Computed band gaps for crystals of space group P4/mmm that contain oxygen

The values in the table below are the band gaps of 13 crystals of space group P4/mmm that contain oxygen, calculated with LDA using Quantum ESPRESSO. The geometries come from an earlier relaxation with PBEsol, not from these calculations. The mean atomic mass follows from the formula of each crystal and is not one of the calculated results.

| crystal | band gap (eV) | mean atomic mass (u) |
|---|---|---|
| ZrHfPb2O6 | 2.34 | 78.0 |
| MoTeO6 | 0.00 | 39.9 |
| Sr2ZrPbO6 | 0.74 | 57.0 |
| SrZrAl2O6 | 1.73 | 32.9 |
| LaYAl2O6 | 3.09 | 37.8 |
| W3MoO12 | 0.21 | 52.5 |
| Sr2HfPbO6 | 0.70 | 65.7 |
| Ba2TiNbO6 | 0.00 | 51.1 |
| KLaZr2O6 | 2.98 | 45.6 |
| Ca2TiNiO6 | 0.00 | 28.3 |
| OsTcO6 | 0.00 | 47.9 |
| TiNbSn2O6 | 0.00 | 47.4 |
| BaSrTi2O6 | 1.76 | 41.7 |

Between the mean atomic mass and the band gap I can see no clear relation in this table. Averaged over the 4 crystals that contain zirconium, the band gap is 1.95 eV, compared with 0.64 eV for the rest. With LDA, calculated band gaps usually come out smaller than measured values.